**Crystals that contain iron, density of states near the Fermi level and maximum atomic spin moment**

Here are 11 crystals that contain iron. Their density of states near the Fermi level and maximum atomic spin moment were calculated with SCAN in VASP. Relaxation was done separately, with PBE. The mean atomic mass needs no calculation, just the formula.

| crystal | structure | mean atomic mass (u) | DOS within 0.2 eV of the Fermi level (states/eV per atom) | max. spin moment of an atom (μB) |
|---|---|---|---|---|
| FeCoB2 | I-4m2 | 34.1 | 0.293 | 2.007 |
| In2Fe3 | R-3m | 79.4 | 0.820 | 2.586 |
| FeCo2Se4 | C2/m | 69.9 | 0.398 | 2.754 |
| MnFe2Co | P3m1 | 56.4 | 1.014 | 2.872 |
| Fe7Pt | Cmmm | 73.2 | 0.727 | 2.917 |
| Fe2Co3Ni3 | P4mm | 58.1 | 0.641 | 3.049 |
| FeCoNiPt | Pmmm | 92.1 | 0.441 | 3.218 |
| Fe5Rh4Ir | P4/m | 88.3 | 0.815 | 3.411 |
| FePd3 | Cu3Au type | 93.8 | 0.603 | 3.532 |
| MgFeO2 | R-3m | 28.0 | 0.433 | 3.640 |
| MnFeNi2 | P4/mmm | 57.0 | 0.666 | 3.667 |

The density of states near the Fermi level says little about the mean atomic mass here. FeCoNiPt and MgFeO2 have nearly the same density of states near the Fermi level (0.441 states/eV per atom, 0.433 states/eV per atom) but clearly different mean atomic mass: 92.1 u vs 28.0 u. MnFe2Co tops the table in density of states near the Fermi level with 1.014 states/eV per atom, while FeCoB2 sits at the bottom with 0.293 states/eV per atom.